Each row of the table is one of 6 crystals of space group P-6m2 that contain selenium. The columns give the basal-plane product of resistivity and mean free path, lattice parameter a and c-axis Drude plasma energy. These are results of PBE+D3(BJ) calculations in VASP 6.6.1.

```
crystal  basal-plane product of resistivity and mean free path (×10⁻¹⁶ Ω m²)  a (Å)  c-axis Drude plasma energy (eV)
NbMoSe4                                                               21.554   3.35                            0.801
TaWSe4                                                                22.428   3.35                            0.838
WSnSe4                                                                30.563   3.50                            0.798
MoSnSe4                                                               33.485   3.51                            0.929
ReSnSe4                                                               21.384   3.57                            1.282
TaSnSe4                                                               21.867   3.58                            2.033
```

The lattice parameter a and the c-axis Drude plasma energy tend to rise together. There may be exceptions. The tendency does not hold for WSnSe4 and TaWSe4. The lattice parameter a of WSnSe4 is 3.50 Å, that of TaWSe4 is 3.35 Å. The c-axis Drude plasma energy of WSnSe4 is 0.798 eV, that of TaWSe4 is 0.838 eV, so it is lower for WSnSe4.